For 7 crystals of space group Fmm2, formation energy, lattice parameter a and density were calculated with SevenNet-0+D3(BJ), using SevenNet. The mean atomic mass is not a calculated result. It follows from the formula.

```
crystal        formation energy (eV/atom)  a (Å)  mean atomic mass (u)  density (g/cm³)
InB6N7                            -0.9316   6.72                  19.8            3.232
Li3PSe2S2                         -0.8916   8.07                  34.2            2.812
Rb2Ti2Cu2PN3                      -0.4932   7.62                  46.7            4.150
Ca12BiSb3P2O3                     -1.7056   6.50                  55.5            3.851
Cu2WP2Cl2                         -0.0669   7.50                  63.4            4.813
Ca12Bi2Sb3PO3                     -1.6871   6.56                  64.0            4.321
Ga4GeSb2Te                        -0.1015   8.69                  90.3            5.396
```

The mean atomic mass and the density tend to rise together: a higher mean atomic mass mostly comes with a higher density. An exception: Li3PSe2S2 has a higher mean atomic mass than InB6N7 (34.2 u against 19.8 u), while its density is lower (2.812 g/cm³ against 3.232 g/cm³). The less dense crystal is Li3PSe2S2, despite its heavier atoms. Its volume per atom of 20.22 Å³, against 10.19 Å³ for InB6N7, outweighs the extra mass. The highest density belongs to Ga4GeSb2Te (5.396 g/cm³), the lowest to Li3PSe2S2 (2.812 g/cm³).